Calculations with PBE in CP2K provided the band gap and formation energy of 14 crystals of space group C2/m that contain sulfur, which are presented in the following table. Unlike the other columns, the mean atomic mass is not a result of the calculations but is obtained from the formula of each crystal.

```
crystal    band gap (eV)  mean atomic mass (u)  formation energy (eV/atom)
Sr4ScNbS8          0.271                  53.2                      −1.691
Ca4TaPS8           0.000                  44.9                      −1.307
Li5TaS5            0.891                  34.2                      −1.213
YTaPb2S6           0.709                  87.7                      −1.002
Cd2SeSO8           1.784                  38.7                      −0.986
Mn2SeS             0.906                  55.2                      −0.637
TaVS5              0.000                  56.0                      −0.610
Cd5SeS4            0.000                  76.9                      −0.513
Cd4SeS3            0.000                  78.1                      −0.510
TaPb2SbS6          0.348                  90.9                      −0.503
Sn4TeSeS2          0.000                  93.2                      −0.352
Ge8Se5S3           0.000                  67.0                      −0.243
Co3Bi2S2           0.000                  94.1                      −0.198
TlAu3S2            0.727                 143.2                      −0.061
```

TlAu3S2 shows the highest formation energy in the set, −0.061 eV/atom, while the lowest formation energy, −1.691 eV/atom, is found for Sr4ScNbS8. On the whole, a higher mean atomic mass is accompanied by a higher formation energy. One departure from the trend concerns YTaPb2S6 and TaVS5. With 87.7 u against 56.0 u, YTaPb2S6 has the higher mean atomic mass, but its formation energy (−1.002 eV/atom) is lower than that of TaVS5 (−0.610 eV/atom). Another departure is seen for Sr4ScNbS8 relative to Li5TaS5, where a higher mean atomic mass of 53.2 u, against 34.2 u, is accompanied by a formation energy that is lower (−1.691 eV/atom as opposed to −1.213 eV/atom for Li5TaS5).